Calculated minimum direct gaps are tabulated for 11 crystals that contain boron. Calculations were done with r2SCAN in GPAW 26.7.0. Keep in mind where the structures come from. They were relaxed earlier with PBEsol. Unlike the other columns, the mean atomic mass needs no calculation. The formula gives it.

```
crystal           minimum direct gap (eV)  mean atomic mass (u)
ScAlBN3 (P3m1)                      1.734                 20.79
Al4GaBN6 (P3m1)                     4.093                 22.71
NaBH4 (P4_2/nmc)                    6.794                  6.31
YAl4BN6 (P3m1)                      2.396                 24.31
BN (zinc blende)                    9.580                 12.41
Ga2B3P5 (Imm2)                      0.943                 32.67
Al2BAs3 (I-4m2)                     1.133                 48.26
Y2GaBN4 (P3m1)                      1.413                 39.30
BSb (wurtzite)                      1.563                 66.28
MgZrB2O6 (R-3)                      4.998                 23.31
AlGaBAs3 (P3m1)                     0.513                 55.38
```

For BN the minimum direct gap is 9.580 eV. No crystal in the table goes above that. For AlGaBAs3 it is 0.513 eV, and none goes below. A rough rule holds in this set. A higher mean atomic mass tends to come with a smaller minimum direct gap. Treat it as a tendency only. Here is a case that breaks the rule. BSb has a mean atomic mass of 66.28 u, Ga2B3P5 one of 32.67 u. So the mean atomic mass is higher for BSb. Its minimum direct gap is 1.563 eV, though, and that is larger than 0.943 eV for Ga2B3P5. We see the same kind of exception for MgZrB2O6 and ScAlBN3. The mean atomic mass is higher for MgZrB2O6 (23.31 u) than for ScAlBN3 (20.79 u). The minimum direct gap does not follow. It is larger for MgZrB2O6 (4.998 eV) than for ScAlBN3 (1.734 eV).